Films that contain oxygen: electron affinity, ionisation energy and band gap

So what we're looking at is electron affinity, ionisation energy and band gap for 9 films that contain oxygen, all calculated with LDA in Quantum ESPRESSO. The structures weren't relaxed again. They had been relaxed with HSE06 before.

<table>
<tr><th>crystal</th><th>crystal structure</th><th>film</th><th>electron affinity (eV)</th><th>ionisation energy (eV)</th><th>band gap (eV)</th></tr>
<tr><td>In2O3(11-20)</td><td>R-3c</td><td>11.0 Å</td><td>6.28</td><td>6.9</td><td>0.639</td></tr>
<tr><td>La2O3(10-11)</td><td>P-3m1</td><td>8.9 Å</td><td>1.28</td><td>2.7</td><td>1.443</td></tr>
<tr><td>Ca2SnO4(100)</td><td>Pbam</td><td>14.3 Å</td><td>4.14</td><td>5.9</td><td>1.763</td></tr>
<tr><td>Sr2TiO4(100)</td><td>I4/mmm</td><td>9.7 Å</td><td>2.51</td><td>4.3</td><td>1.790</td></tr>
<tr><td>MgTiO3(11-20)</td><td>R3c</td><td>10.1 Å</td><td>4.42</td><td>7.3</td><td>2.877</td></tr>
<tr><td>ScZrTaO6(100)</td><td>P4_2nm</td><td>9.6 Å</td><td>4.45</td><td>7.9</td><td>3.497</td></tr>
<tr><td>YTaO4(110)</td><td>C2/c</td><td>14.2 Å</td><td>1.75</td><td>5.6</td><td>3.877</td></tr>
<tr><td>LaNbO4(110)</td><td>C2/c</td><td>14.6 Å</td><td>1.60</td><td>5.6</td><td>4.003</td></tr>
<tr><td>HfO2(101)</td><td>P4_2/nmc</td><td>14.6 Å</td><td>2.95</td><td>7.1</td><td>4.150</td></tr>
</table>

A crystal with a larger electron affinity here usually also has a higher ionisation energy, though it isn't a strict rule. Not every crystal fits, though. In2O3(11-20) has an electron affinity of 6.28 eV against 4.42 eV for MgTiO3(11-20), but its ionisation energy, at 6.9 eV, is lower than the 7.3 eV of MgTiO3(11-20). The ionisation energy spans from 2.7 eV for La2O3(10-11) up to 7.9 eV for ScZrTaO6(100).